Computed elastic constant C33, band gap and mean nearest-neighbour distance across crystals that contain magnesium

For 6 crystals that contain magnesium, we calculated the elastic constant C33, band gap and mean nearest-neighbour distance with PBEsol as implemented in VASP.

<table>
<tr><th>crystal</th><th>structure</th><th>C33 (GPa)</th><th>band gap (eV)</th><th>mean nearest-neighbour distance (Å)</th></tr>
<tr><td>MgGeN2</td><td>R3m</td><td>304.60</td><td>0.2</td><td>1.88</td></tr>
<tr><td>MgBi2O6</td><td>P-42_1m</td><td>239.67</td><td>0.0</td><td>2.07</td></tr>
<tr><td>Mg3Pb2As2O2</td><td>I4/mmm</td><td>86.54</td><td>0.0</td><td>2.46</td></tr>
<tr><td>MgZnSe2</td><td>R3m</td><td>97.29</td><td>1.6</td><td>2.47</td></tr>
<tr><td>MgSiSe3</td><td>R-3</td><td>107.10</td><td>0.7</td><td>2.50</td></tr>
<tr><td>Mg2ZnCdTe4</td><td>P-4m2</td><td>53.88</td><td>1.4</td><td>2.74</td></tr>
</table>

Crystals with a higher elastic constant C33 tend to have a smaller mean nearest-neighbour distance. MgSiSe3 and Mg3Pb2As2O2 run against this tendency. MgSiSe3 has the higher elastic constant C33 of the two (107.10 GPa against 86.54 GPa), yet its mean nearest-neighbour distance is larger (2.50 Å against 2.46 Å). The highest elastic constant C33 in the table belongs to MgGeN2, at 304.60 GPa, and the lowest elastic constant C33 to Mg2ZnCdTe4, at 53.88 GPa.